### Change in volume per atom, distance to the site's neighbours and gap between filled and empty levels: calculated values for germanium-doped crystals

Below are the change in volume per atom, distance to the site's neighbours and gap between filled and empty levels of 7 germanium-doped crystals. Each value was computed with GFN1-xTB in tblite 0.8.0.

```
crystal  crystal structure                      defect  change in volume (%)  mean distance to neighbours (Å)  gap between filled and empty levels (eV)
BP                wurtzite  Ge-doped, cell of 36 atoms                  1.15                           2.0573                                      0.00
GaB5As6                 Cm  Ge-doped, cell of 36 atoms                  0.27                           2.0726                                      0.00
B5As2P3               Imm2  Ge-doped, cell of 30 atoms                  1.44                           2.0596                                      0.00
Si5PbC6                 Cm  Ge-doped, cell of 24 atoms                  0.57                           2.0555                                      1.70
Si4SnC5                R3m  Ge-doped, cell of 30 atoms                  0.58                           2.0050                                      1.91
Si5SnC6                 Cm  Ge-doped, cell of 36 atoms                  0.38                           2.0311                                      2.59
SiN2                  Pa-3  Ge-doped, cell of 24 atoms                  1.83                           2.0511                                      3.55
```

In most of the table, where the gap between filled and empty levels is larger, the distance to the site's neighbours is smaller. Ge-doped SiN2 and Ge-doped Si4SnC5 run against this tendency. Although the gap between filled and empty levels of Ge-doped SiN2 is larger, 3.55 eV as against 1.91 eV, its distance to the site's neighbours (2.0511 Å) is larger than that of Ge-doped Si4SnC5 (2.0050 Å). Of the crystals in the table, 3 contain boron. Their mean gap between filled and empty levels is 0.00 eV, against 2.44 eV for the remaining crystals.